The following table holds calculated density of states near the Fermi level and lattice parameter a for 12 crystals of space group P4/mmm. We run all calculations with vdW-DF3-opt1 in Quantum ESPRESSO 7.5.

```
crystal   DOS within 0.2 eV of the Fermi level (states/eV per atom)  a (Å)
PtRu                                                          1.373  2.711
Al2Ni3Cu                                                      0.504  2.911
Al2CuRu3                                                      1.124  2.962
Al2CuRh3                                                      0.509  2.968
Al2CuPt3                                                      0.291  3.155
Ta5Mo3                                                        0.861  3.211
Nb5Mo3                                                        0.773  3.216
Ti3In                                                         1.695  3.314
InMo3                                                         0.664  3.318
Nb3In                                                         0.642  3.411
Ta3In                                                         0.565  3.418
CuPd2Sn                                                       0.401  3.996
```

The table places Ti3In at one end of the density of states near the Fermi level range, with 1.695 states/eV per atom, and Al2CuPt3 at the other, with 0.291 states/eV per atom. We find no clear link between lattice parameter a and density of states near the Fermi level in these data. For the 5 crystals that contain copper, the mean density of states near the Fermi level is 0.566 states/eV per atom. For all others it is 0.939 states/eV per atom. Al2CuRu3 and Al2CuRh3 show that a similar lattice parameter a (2.962 Å and 2.968 Å) can go with clearly different densities of states near the Fermi level (1.124 states/eV per atom and 0.509 states/eV per atom).